The electron affinity, surface energy, mean nearest-neighbour distance and ionisation energy shown in the table for 8 films that contain aluminium are not measured but computed, using PBE as implemented in GPAW.

| crystal | crystal structure | film | electron affinity (eV) | surface energy (J/m²) | mean nearest-neighbour distance (Å) | ionisation energy (eV) |
|---|---|---|---|---|---|---|
| AlGa3Bi2As2(010) | Cm | 4.3 Å | 3.7 | 0.32 | 2.5283 | 4.83 |
| Al2BiAs(11-20) | R3m | 8.6 Å | 3.9 | 0.41 | 2.5501 | 4.69 |
| InAlN2(11-20) | P3m1 | 6.7 Å | 4.3 | 1.33 | 1.9176 | 5.42 |
| YAlN2(11-20) | R3m | 5.1 Å | 2.6 | 1.03 | 1.9577 | 3.54 |
| GaAlAs2(100) | C2 | 20.3 Å | 4.1 | 0.64 | 2.4776 | 5.12 |
| CsAlBr4(001) | Pnma | 5.1 Å | 2.3 | 0.03 | 2.5814 | 6.75 |
| Al2Ga2InAs5(010) | Cm | 6.2 Å | 4.7 | 0.62 | 2.4925 | 5.15 |
| Al2In2BP5(010) | Cm | 5.8 Å | 4.9 | 0.70 | 2.2362 | 5.33 |

Of all the crystals in the table, InAlN2(11-20) has the highest surface energy, at 1.33 J/m², whereas CsAlBr4(001) has the lowest surface energy, at 0.03 J/m². On the whole, the mean nearest-neighbour distance and the surface energy move in opposite directions: where the mean nearest-neighbour distance is larger, the surface energy is mostly lower, with some exceptions. A counterexample is provided by Al2BiAs(11-20), whose mean nearest-neighbour distance of 2.5501 Å is larger than the 2.5283 Å of AlGa3Bi2As2(010), while its surface energy (0.41 J/m²) is nevertheless higher than the 0.32 J/m² of AlGa3Bi2As2(010). A mean surface energy of 0.88 J/m² is found for the 3 crystals that contain indium, against 0.49 J/m² for all the rest.